## Computed work function and surface energy of selected films with (010) faces

Calculations with PBEsol in VASP 6.6.1 supplied the work function and surface energy shown below for 10 films with (010) faces.

```
crystal          crystal structure    film  work function (eV)  surface energy (J/m²)
Hf2Ti2NbC5(010)               Imm2   4.5 Å                3.44                   2.01
ZrHfNbN3(010)                 Imm2   6.7 Å                2.41                   1.64
In2Au3Sb(010)                 C2/m  10.5 Å                4.27                   0.37
Ti4CN3(010)                   C2/m   6.0 Å                3.63                   3.25
YNi(010)                      Pnma   8.1 Å                3.46                   1.44
Sc3CoC4(010)                  Immm   6.4 Å                4.12                   2.61
Al4Cu5Ir(010)                 C2/m   8.0 Å                4.75                   1.55
Zr2HfCN2(010)                 Imm2   4.6 Å                2.47                   1.82
TiPtSi(010)                   Pnma   3.8 Å                4.54                   2.36
Ni2Si(010)                    Pnma   3.7 Å                4.91                   2.22
```

Of the crystals listed, Ti4CN3(010) has the highest surface energy, at 3.25 J/m², and In2Au3Sb(010) the lowest, at 0.37 J/m². The work function and the surface energy show no clear relation in this table. The 3 crystals that contain titanium have a mean surface energy of 2.54 J/m², against 1.66 J/m² for the others.